**Calculated density and volume per atom of crystals of three elements**

The table below lists the density and volume per atom of 9 crystals of three elements, as they were calculated with revPBE in VASP.

\begin{tabular}{lrrr}
\hline
crystal & structure & density (g/cm³) & volume per atom (Å³) \\
\hline
VBe3O4 & Pm-3m & 3.85 & 7.660 \\
ScAlN2 & C2/m & 4.05 & 10.257 \\
ScGaN2 & C2/m & 5.42 & 10.931 \\
ScInN2 & C2/m & 6.23 & 12.519 \\
Ga4InN5 & I-4m2 & 6.03 & 12.775 \\
ScBiN2 & C2/m & 8.02 & 14.598 \\
Zr2InC & P6\_3/mmc & 6.83 & 18.802 \\
GeSnO4 & C2 & 3.53 & 20.046 \\
Mg4TeS3 & Cm & 2.55 & 26.157 \\
\hline
\end{tabular}

Between the density and the volume per atom, no clear relation could be made out for these crystals. The density of a crystal is its mean atomic mass divided by its volume per atom. With the mass in u and the volume in Å³, the quotient was multiplied by 1.6605 to express it in g/cm³.

The density increased step by step along the series ScAlN2 4.05 g/cm³, ScGaN2 5.42 g/cm³, ScInN2 6.23 g/cm³, in which one element moved down its group and nothing else changed. The values of the density spanned the range between Mg4TeS3, with 2.55 g/cm³, and ScBiN2, with 8.02 g/cm³. The mean density was 6.36 g/cm³ for the 3 crystals that contain indium and 4.57 g/cm³ for the others.